Results for crystals that contain fluorine: density, mean nearest-neighbour distance and band gap

Calculations with PBE, run in ABINIT, provide the density, mean nearest-neighbour distance and band gap of the 16 crystals that contain fluorine below. The formula of each crystal fixes its mean atomic mass, so this column is not a calculated result.

```
crystal           structure  density (g/cm³)  mean nearest-neighbour distance (Å)  band gap (eV)  mean atomic mass (u)
CsCdF3     cubic perovskite              5.3                                 2.47           3.24                 60.46
CaLiAlF6               P312              2.9                                 1.91           7.63                 20.89
CaLiAlF6              P-31c              2.9                                 1.91           7.65                 20.89
Sr2ClF3                 R3m              3.6                                 2.52           5.85                 44.61
HgF2               fluorite              8.9                                 2.44           0.95                 79.53
AgF               rock salt              6.7                                 2.51           0.00                 63.43
KNa2ScF6              Fm-3m              2.2                                 2.29           5.08                 24.40
CaLiAlF6              P-31m              2.7                                 1.96           2.28                 20.89
K4LiInF8               C2/m              2.9                                 2.25           4.02                 30.72
BaSrI2F2               Imma              4.6                                 2.88           4.27                 86.12
SrIF                 P4/nmm              4.3                                 2.83           4.31                 77.84
BaSrF4               P4/mmm              4.5                                 2.60           6.43                 50.16
Cs2RbInF6             Fm-3m              4.3                                 2.43           5.36                 58.01
Ca3MgF8               Pm-3m              3.1                                 2.28           6.38                 24.71
ZnF2                 rutile              4.7                                 2.07           3.49                 34.46
BaIF                 P4/nmm              5.1                                 3.02           4.06                 94.41
```

Crystals with a larger mean nearest-neighbour distance tend to have a higher mean atomic mass as well, though not in every case. Against the trend, the mean atomic mass of BaSrF4 is lower than that of HgF2, 50.16 u against 79.53 u, although its mean nearest-neighbour distance is larger, 2.60 Å against 2.44 Å.

These calculations say nothing about whether every crystal listed here can be made, and some are known only on paper.